## Computed densities of states near the Fermi level for crystals of two elements

The 12 crystals of two elements in the table below were treated with rev-vdW-DF2 in Quantum ESPRESSO 7.5, and their calculated densities of states near the Fermi level are listed. All calculations were carried out on structures relaxed beforehand with PBE. The column for mean atomic mass requires no calculation, since it is fixed by the formula of each crystal.

```
crystal  structure  DOS within 0.2 eV of the Fermi level (states/eV per atom)  mean atomic mass (u)
TiCu        P4/nmm                                                        0.6                    56
ZrN      NiAs type                                                        0.3                    53
PdPt4         R-3m                                                        1.9                   177
TaN        WC type                                                        0.0                    97
Pt2Si3    P6_3/mmc                                                        0.3                    95
TiO           C2/m                                                        0.4                    32
Zr2Au       I4/mmm                                                        0.5                   126
SnO           C2/m                                                        0.2                    67
Si2Pb         P3m1                                                        0.1                    88
InAg          C2/m                                                        0.3                   111
Zr2Ag       I4/mmm                                                        0.6                    97
Zr2Cu       I4/mmm                                                        0.6                    82
```

Within this set, the mean atomic mass does not vary with the density of states near the Fermi level in any systematic way. At 1.9 states/eV per atom, the density of states near the Fermi level of PdPt4 is the highest in the set. The lowest value, 0.0 states/eV per atom, belongs to TaN.